Elastic constant C44, Debye temperature and shear modulus of crystals that contain zinc

This table covers elastic constant C44, Debye temperature and shear modulus for 9 crystals that contain zinc. The numbers come from calculations. They were run in LAMMPS 22 Jul 2025 with Stillinger-Weber.

| crystal | C44 (GPa) | elastic Debye temperature (K) | shear modulus (GPa) |
|---|---|---|---|
| HgZnTe2 (P6_3mc) | 13.70 | 166.40 | 17.08 |
| Zn4HgTe5 (R3m) | 16.23 | 187.77 | 18.72 |
| Zn2CdHg3Se6 (P3m1) | 18.06 | 203.14 | 22.82 |
| Zn4Hg4Te5S3 (P3m1) | 18.26 | 185.79 | 19.08 |
| Zn2HgTe2S (P3m1) | 20.52 | 210.17 | 22.57 |
| Zn2CdHgTe4 (I-4) | 23.09 | 181.21 | 18.59 |
| Zn5Te4S (R3m) | 23.14 | 248.27 | 26.76 |
| Zn3CdSe3S (R3m) | 31.49 | 301.62 | 34.58 |
| ZnCd2Se2S (I-4m2) | 34.86 | 282.23 | 33.00 |

- Among these crystals, ZnCd2Se2S has the highest elastic constant C44. HgZnTe2 has the lowest one.
- Compare the Debye temperature with the elastic constant C44. Crystals with a higher Debye temperature mostly have a higher elastic constant C44 too. This is a tendency, not a rule.
- Not every pair fits. Zn2CdHg3Se6 has the higher Debye temperature, 203.14 K compared with 181.21 K for Zn2CdHgTe4. Its elastic constant C44, 18.06 GPa, is lower than the 23.09 GPa of Zn2CdHgTe4.
- Group the crystals by whether they contain mercury. The 6 that do average 18.31 GPa in elastic constant C44. The others average 29.83 GPa.